# Results for band gap, density, mean nearest-neighbour distance and effective electron mass of crystals of two elements

The following table gives the calculated band gap, density, mean nearest-neighbour distance and effective electron mass of 6 crystals of two elements. The calculations were carried out with SCAN in VASP.

```
crystal,structure,band gap (eV),density (g/cm³),mean nearest-neighbour distance (Å),electron mass (mₑ)
PbS,P6_3/mmc,1.61,6.19,2.87,0.3
SnO2,I4_1/amd,2.24,6.14,2.05,0.2
SiO2,P3_221,6.54,2.64,1.61,0.5
SiO2,P6_222,6.23,2.45,1.61,0.5
MgS,wurtzite,4.18,2.09,2.44,0.3
BeS2,Cccm,1.49,1.95,2.08,0.3
```

As a rule, though not without exceptions, the crystals with the larger band gaps are those with the smaller mean nearest-neighbour distances. Comparison of PbS with BeS2 shows a departure from this pattern. The band gap of PbS is larger (1.61 eV compared with 1.49 eV), whereas its mean nearest-neighbour distance is larger (2.87 Å compared with 2.08 Å).